Calculations with LDA in GPAW with local orbitals gave the ionisation energy and band gap of the 6 films that contain nitrogen listed here. The crystal structures had been relaxed beforehand with PBEsol.

| crystal | film | ionisation energy (eV) | band gap (eV) |
|---|---|---|---|
| Sc2AlIn3N6(010) | 10 Å, N at the surface | 4.33 | 0.42 |
| Ga5Sb3AsN(100) | 8 Å, N at the surface | 4.84 | 0.77 |
| Si15Sb2N18(0001) | 7 Å, Sb at the surface | 5.23 | 1.45 |
| Si15As2N18(0001) | 7 Å, As at the surface | 5.34 | 1.15 |
| Si15P2N18(0001) | 7 Å, P at the surface | 5.83 | 1.33 |
| Si3N4(0001) | 7 Å, N at the surface | 5.85 | 1.78 |

The band gap ranged from 0.42 eV for Sc2AlIn3N6(010) to 1.78 eV for Si3N4(0001). The table showed a tendency for crystals of larger band gap to have a higher ionisation energy. The tendency did not hold for Si15Sb2N18(0001) and Si15As2N18(0001). With a larger band gap (1.45 eV against 1.15 eV), Si15Sb2N18(0001) nevertheless had the lower ionisation energy of the two (5.23 eV against 5.34 eV).